Calculated electron affinity, band gap and ionisation energy for films that contain scandium

The following data cover 6 films that contain scandium. For each, the table gives the electron affinity, band gap and ionisation energy, calculated with PBEsol in CP2K. The crystal structures were relaxed beforehand with r2SCAN, a different method from the one used for the values here.

| crystal | crystal structure | film | electron affinity (eV) | band gap (eV) | ionisation energy (eV) |
|---|---|---|---|---|---|
| ScTaO4(010) | P-1 | 10.2 Å | 0.96 | 2.761 | 3.7 |
| ScGaN2(11-20) | P3m1 | 10.1 Å | 2.47 | 1.877 | 4.3 |
| YScN2(010) | C2/m | 9.9 Å | 2.61 | 0.594 | 3.2 |
| Sc2HfGeO7(010) | Cm | 8.8 Å | 2.80 | 3.909 | 6.7 |
| Sc4InN5(010) | Immm | 4.5 Å | 3.00 | 0.975 | 4.0 |
| ScNbO4(001) | P2/c | 7.6 Å | 3.87 | 2.741 | 6.6 |

- The ionisation energy and the band gap tend to go together here. Where the ionisation energy is higher, the band gap is mostly larger as well.
- Compare ScGaN2(11-20) with ScTaO4(010): the ionisation energy of ScGaN2(11-20) is higher (4.3 eV against 3.7 eV), while its band gap is smaller (1.877 eV against 2.761 eV). This runs against the tendency.
- The band gap ranges from 0.594 eV for YScN2(010) to 3.909 eV for Sc2HfGeO7(010).
- For the 3 crystals that contain oxygen, the mean band gap comes to 3.137 eV. The remaining crystals give a mean of 1.149 eV.